Calculated density and volume per atom of crystals that contain silver

For 7 crystals that contain silver, the density and volume per atom listed here come from calculations with PBEsol, carried out in VASP. One column stands apart: the mean atomic mass is read off the formula, not obtained from the calculations.

\begin{tabular}{lrrrr}
\hline
crystal & structure & mean atomic mass (u) & density (g/cm³) & volume per atom (Å³) \\
\hline
InAg5SbO6 & P312 & 67.07 & 8.00 & 13.9 \\
AgSb2 & P2\_1/c & 117.13 & 6.77 & 28.7 \\
NaAgBrF & R3m & 57.44 & 5.05 & 18.9 \\
Al6Cu2Ag & P2/m & 44.09 & 4.30 & 17.0 \\
Cd3Ag5 & Pm & 109.57 & 10.23 & 17.8 \\
Ag5Br2Cl3 & Immm & 80.55 & 6.30 & 21.2 \\
CuAg3P4Se4 & Pm & 68.91 & 5.38 & 21.3 \\
\hline
\end{tabular}

Broadly speaking, a higher density goes hand in hand with a higher mean atomic mass in this table. InAg5SbO6 and Ag5Br2Cl3 go against the tendency: InAg5SbO6 has the higher density of the two (8.00 g/cm³ against 6.30 g/cm³), while its mean atomic mass is lower (67.07 u against 80.55 u). The atoms of Ag5Br2Cl3 are heavier than those of InAg5SbO6, yet Ag5Br2Cl3 comes out less dense. This is entirely down to the room they occupy, a volume per atom of 21.2 Å³ as opposed to 13.9 Å³ for InAg5SbO6. Al6Cu2Ag has the lowest density in the table (4.30 g/cm³), and Cd3Ag5 the highest (10.23 g/cm³).